For 10 crystals of space group P4/mmm I computed the density of states near the Fermi level and mean nearest-neighbour distance with PBEsol in GPAW 26.7.0, and the results are collected in the table below.

<table>
<tr><th>crystal</th><th>DOS within 0.2 eV of the Fermi level (states/eV per atom)</th><th>mean nearest-neighbour distance (Å)</th></tr>
<tr><td>TiTaCo2</td><td>1.318</td><td>2.59</td></tr>
<tr><td>Zr2CuPt</td><td>0.901</td><td>2.82</td></tr>
<tr><td>ScVZn2</td><td>0.861</td><td>2.69</td></tr>
<tr><td>TaTeF2</td><td>0.518</td><td>2.19</td></tr>
<tr><td>TlPt5Si</td><td>0.460</td><td>2.55</td></tr>
<tr><td>Al2Ru</td><td>0.360</td><td>2.53</td></tr>
<tr><td>Al5Ag3</td><td>0.342</td><td>2.84</td></tr>
<tr><td>CdHgTeS</td><td>0.292</td><td>2.86</td></tr>
<tr><td>CuScO2</td><td>0.287</td><td>2.03</td></tr>
<tr><td>HgPd</td><td>0.272</td><td>2.84</td></tr>
</table>

There is no obvious connection between the density of states near the Fermi level and the mean nearest-neighbour distance across these crystals. TiTaCo2 has the highest density of states near the Fermi level in the table at 1.318 states/eV per atom, while HgPd has the lowest at 0.272 states/eV per atom.